## Table of mean nearest-neighbour distances for crystals of space group P4mm that contain nitrogen

Calculations with PBE in VASP gave mean nearest-neighbour distances for 10 crystals of space group P4mm that contain nitrogen. The table collects the results. Mean atomic masses come from the chemical formula alone.

| crystal | mean nearest-neighbour distance (Å) | mean atomic mass (u) |
|---|---|---|
| Ta3W3N4 | 2.19 | 115.04 |
| Hf2CrWN2 | 2.17 | 103.47 |
| Hf2WMoN4 | 2.19 | 86.60 |
| HfTaNb2N4 | 2.21 | 75.16 |
| ZrHf2MoN4 | 2.19 | 75.02 |
| Cd2Ni3Pd3N2 | 2.14 | 74.82 |
| NbCr2WN2 | 2.07 | 68.13 |
| Hf3Ti5N8 | 2.12 | 55.43 |
| YSc2GaN4 | 2.15 | 38.07 |
| ScAlGa2N4 | 2.06 | 33.43 |

The mean nearest-neighbour distance ranges from 2.06 Å for ScAlGa2N4 to 2.21 Å for HfTaNb2N4. A larger mean nearest-neighbour distance mostly goes with a higher mean atomic mass. This is a tendency, not a strict rule. One exception is HfTaNb2N4. Its mean nearest-neighbour distance of 2.21 Å exceeds the 2.19 Å of Ta3W3N4. Its mean atomic mass, 75.16 u, is nevertheless lower than the 115.04 u of Ta3W3N4.